**Change in volume per atom and substitution energy across indium-doped crystals that contain titanium**

Listed here are 15 indium-doped crystals that contain titanium together with their change in volume per atom and substitution energy, each obtained from a MACE-MPA-0 calculation in MACE.

```
crystal    crystal structure                      defect  change in volume (%)  substitution energy (eV)
PbTiO3                  P4mm  In-doped, cell of 30 atoms                -1.384                       1.0
ZrTiPb2O6               P4mm  In-doped, cell of 40 atoms                -0.702                       0.8
Ti                       hcp  In-doped, cell of 36 atoms                 0.466                      -0.4
Ti3Sb                  Pm-3n  In-doped, cell of 32 atoms                 0.573                       1.1
Ti3GeC2             P6_3/mmc  In-doped, cell of 48 atoms                 1.115                       0.7
TiPtGe          half-Heusler  In-doped, cell of 24 atoms                 1.377                       0.8
TiTaNbSi6                 P2  In-doped, cell of 36 atoms                 1.519                       2.1
Sc3TiN4                Pm-3m  In-doped, cell of 32 atoms                 1.536                       3.8
TiSi2                   Cmcm  In-doped, cell of 30 atoms                 1.843                       1.6
Zr3TiSi4                  Pm  In-doped, cell of 32 atoms                 1.879                       2.1
ZrTiSi2               Pmc2_1  In-doped, cell of 32 atoms                 1.906                       2.2
NaTi2BiO6                 R3  In-doped, cell of 40 atoms                 2.071                       5.4
ScTi3N4                Pm-3m  In-doped, cell of 32 atoms                 2.175                       5.0
ZrTi3O8                 C222  In-doped, cell of 36 atoms                 2.217                       5.5
TiN                rock salt  In-doped, cell of 32 atoms                 2.662                       5.4
```

As a rule, though with exceptions, a crystal whose substitution energy is higher also has a larger change in volume per atom. Compare In-doped PbTiO3 with In-doped Ti3GeC2. The former has the higher substitution energy, 1.0 eV against 0.7 eV, but its change in volume per atom is smaller, -1.384 % against 1.115 %. Taking only the 3 crystals that contain nitrogen, the substitution energy averages 4.7 eV, whereas the others average 1.9 eV. Defects here carry no charge, and their energies are taken relative to the pure elements with which atoms are exchanged.